Results for crystals that contain tin: volume per atom and density

The table below lists volume per atom and density for 12 crystals that contain tin. All values were calculated at the rev-vdW-DF2 level with VASP 6.6.1.

| crystal | structure | volume per atom (Å³) | density (g/cm³) |
|---|---|---|---|
| MgAgAuSn | F-43m | 19.53 | 9.522 |
| WSnTe4 | P3m1 | 28.51 | 7.892 |
| PtWSnSe6 | P3m1 | 22.87 | 7.836 |
| La2SnPbO2 | P4mm | 23.61 | 7.453 |
| Zr3Sn | Pm-3n | 22.00 | 7.404 |
| Sn2PbO3 | P2_1/m | 18.83 | 7.240 |
| WSnSe4 | P2/m | 23.99 | 7.136 |
| PtSnSe3S | Pm | 22.76 | 7.088 |
| Cd3Sn5O8 | Fmm2 | 17.66 | 6.223 |
| TiSnTe2Se2 | Pm | 27.13 | 5.913 |
| V4Ge3Sn2C3 | P3m1 | 16.68 | 5.766 |
| Ge2SnSb2Se6 | R3m | 25.97 | 5.703 |

Sorting the crystals by density gives no systematic ordering of the volume per atom. Density is computed as mean atomic mass divided by volume per atom, with mass in u and volume in Å³. Multiplying by 1.6605 gives the value in g/cm³. Of the crystals listed, MgAgAuSn has the highest density, at 9.522 g/cm³, and Ge2SnSb2Se6 the lowest, at 5.703 g/cm³.